Volume per atom and density of states near the Fermi level of crystals of space group P4mm: calculated values

Calculations with PBEsol in VASP 6.6.1 provided the volume per atom and density of states near the Fermi level of the 12 crystals of space group P4mm collected in the following table. Of the quantities listed, the mean atomic mass alone is taken from the formula and not from the calculations.

```
crystal      volume per atom (Å³)  mean atomic mass (u)  DOS within 0.2 eV of the Fermi level (states/eV per atom)
TiCo3Ru3Mo                   12.5                 77.98                                                       1.14
TiVMnCo                      12.0                 53.17                                                       0.90
MnFeNiPd                     12.5                 68.97                                                       0.73
AlPt2Ir2As                   15.4                146.08                                                       0.66
TaAl3Ag2                     16.3                 79.61                                                       0.43
LiGa3In3Bi                   22.0                 96.19                                                       0.41
LuYAu2Bi4                    24.9                186.72                                                       0.41
GaInSbAs                     25.2                 95.31                                                       0.37
Al2CuPt                      14.2                 78.15                                                       0.33
ScTaGe2Te2                   20.2                104.39                                                       0.27
CoNi3Si2Ge2                  11.9                 54.56                                                       0.22
Sr2VGaN4                     13.7                 43.99                                                       0.09
```

The table shows a tendency for the volume per atom to increase along with the mean atomic mass, such that crystals with a higher mean atomic mass mostly have a larger volume per atom. AlPt2Ir2As and GaInSbAs do not follow the tendency. The mean atomic mass is 146.08 u for AlPt2Ir2As and 95.31 u for GaInSbAs, so higher for AlPt2Ir2As, while the volume per atom of AlPt2Ir2As (15.4 Å³) is smaller than that of GaInSbAs (25.2 Å³). Another exception concerns CoNi3Si2Ge2, whose mean atomic mass of 54.56 u is higher than the 43.99 u of Sr2VGaN4, while its volume per atom of 11.9 Å³ is nonetheless smaller than the 13.7 Å³ of Sr2VGaN4.